# Point defects in crystals that contain sulfur, calculated outward shift of the neighbours and maximum shift of a host atom

Listed are 9 point defects in crystals that contain sulfur with their outward shift of the neighbours and maximum shift of a host atom, all computed at the PBE+D3(BJ) level in VASP 6.6.1.

| crystal | crystal structure | defect | mean outward shift of neighbours (Å) | max. shift of a host atom (Å) |
|---|---|---|---|---|
| In2SeS | P-3m1 | S vacancy, −1.5% biaxial strain in the (0001) plane, cell of 31 atoms | -0.252 | 0.3 |
| WMoSe3S | P3m1 | Se vacancy (site 2 of 3), cell of 23 atoms | -0.077 | 0.1 |
| HfSeS | P3m1 | Hf vacancy (next to 6 Se), cell of 35 atoms | -0.068 | 0.1 |
| PtSnSe2S2 | Pm | Se vacancy (site 2 of 4), cell of 23 atoms | -0.034 | 0.7 |
| Nb2PdS3O3 | Cm | O vacancy (site 2 of 3), cell of 26 atoms | -0.020 | 0.3 |
| Ta3NbS8 | Pmm2 | Ta vacancy (site 3 of 3), cell of 23 atoms | 0.019 | 0.1 |
| MoSeS | P-6m2 | Se-on-S antisite, cell of 24 atoms | 0.026 | 0.0 |
| TaNbMo2S8 | P-6m2 | S-on-Mo antisite, cell of 36 atoms | 0.073 | 0.1 |
| PtS2 | CdI2 type | Pt vacancy, cell of 26 atoms | 0.182 | 0.4 |

The largest outward shift of the neighbours belongs to the Pt vacancy in PtS2 (0.182 Å), the smallest outward shift of the neighbours to the S vacancy in In2SeS (-0.252 Å). Across these crystals, maximum shift of a host atom and outward shift of the neighbours vary without a clear connection. Averaged over the 5 crystals that contain selenium, the outward shift of the neighbours is -0.081 Å. Over the others it is 0.064 Å.